Runs with PBEsol in VASP give the mean nearest-neighbour distance and density of 7 crystals that contain germanium shown below. The mean atomic mass is not a calculated result. It follows from the formula.

```
crystal              mean nearest-neighbour distance (Å)  density (g/cm³)  mean atomic mass (u)
Ba4GeBr4 (P-43m)                                   3.210            3.776                 104.6
Ge3As4 (P6_3/m)                                    2.474            4.660                  73.9
Li2MoGeSe6 (R-3)                                   2.519            5.555                  65.6
Au2HgGeS4 (I-42m)                                  2.356            7.414                  99.4
Co4Mo4SiGe3 (P-43m)                                2.389            8.398                  72.1
Co4SiGe (Pmn2_1)                                   2.310            8.725                  56.1
NiPdPt2Ge4 (Pm)                                    2.439           11.430                 105.7
```

A larger mean nearest-neighbour distance mostly comes with a lower density. Exceptions exist, among them NiPdPt2Ge4 and Au2HgGeS4. The mean nearest-neighbour distance of NiPdPt2Ge4 is larger (2.439 Å versus 2.356 Å), while its density is higher (11.430 g/cm³ versus 7.414 g/cm³). Of all entries, Co4SiGe shows the smallest mean nearest-neighbour distance, 2.310 Å, and Ba4GeBr4 the largest mean nearest-neighbour distance, 3.210 Å.